## Data for crystals that contain yttrium: band gap and density

I used Quantum ESPRESSO with PBE to calculate the band gap and density of 10 crystals that contain yttrium. The table collects the results.

| crystal | band gap (eV) | density (g/cm³) |
|---|---|---|
| Cs2LiYCl6 (Fm-3m) | 4.95 | 3.192 |
| Y2MgZrO6 (P2_1/c) | 3.87 | 5.200 |
| YScAl2O6 (P-3m1) | 3.83 | 4.165 |
| LaYCl6 (P-6) | 3.81 | 3.531 |
| YAl3N4 (P3m1) | 2.31 | 3.780 |
| YScAlInN4 (Pmm2) | 1.39 | 5.630 |
| YGaN2 (R3m) | 1.02 | 5.118 |
| Y3Sc2AlN6 (P3m1) | 0.21 | 5.134 |
| YTi3N4 (Pm-3m) | 0.00 | 5.497 |
| YPd2Si2 (I4/mmm) | 0.00 | 6.903 |

As a rule, the density falls as the band gap rises in this table, though not in every case. The tendency does not hold for Y2MgZrO6 and YAl3N4. The band gap of Y2MgZrO6 is larger (3.87 eV against 2.31 eV), but its density (5.200 g/cm³) is higher than that of YAl3N4 (3.780 g/cm³). Of the crystals listed, YPd2Si2 has the highest density (6.903 g/cm³) and Cs2LiYCl6 the lowest density (3.192 g/cm³). I would point to Y2MgZrO6 and LaYCl6, whose band gap is 3.87 eV and 3.81 eV, nearly the same, while the density is 5.200 g/cm³ for Y2MgZrO6 and 3.531 g/cm³ for LaYCl6.

Calculated with PBE, band gaps are usually smaller than those found in measurements. The densities here are probably slightly too low, since PBE usually gives volumes slightly larger than measured.